# Layer spacing and mean nearest-neighbour distance of sheets that contain zirconium

Calculated data: layer spacing and mean nearest-neighbour distance of 10 sheets that contain zirconium. Method: PBE+D3(BJ). Program: GPAW 26.7.0.

| crystal | form | layer spacing (Å) | mean nearest-neighbour distance (Å) |
|---|---|---|---|
| ZrHfS6 | 2 layers | 8.8453 | 2.343 |
| ZrTiSe2S2 | 2 layers | 5.8316 | 2.497 |
| ZrHf4S10 | 2 layers | 5.7821 | 2.544 |
| ZrHfSe4 | 4 layers | 6.0613 | 2.672 |
| ZrTe5 | 2 layers | 7.1594 | 2.892 |
| ZrTeSe | turned 180°, Te over a hollow | 6.4824 | 2.761 |
| Zr2TeSe2S | 2 layers | 6.2651 | 2.648 |
| ZrBrN | turned 180°, Br over N | 9.7548 | 2.386 |
| ZrCl | turned 180°, Cl over Zr | 8.8736 | 2.622 |
| ZrPI | 3 layers | 6.3142 | 2.696 |

Sorting by layer spacing does not put the mean nearest-neighbour distance in any clear order. The 4 crystals that contain selenium have a mean layer spacing of 6.1601 Å. The others have a mean layer spacing of 7.7882 Å. The largest layer spacing is that of ZrBrN, at 9.7548 Å. The smallest layer spacing is that of ZrHf4S10, at 5.7821 Å.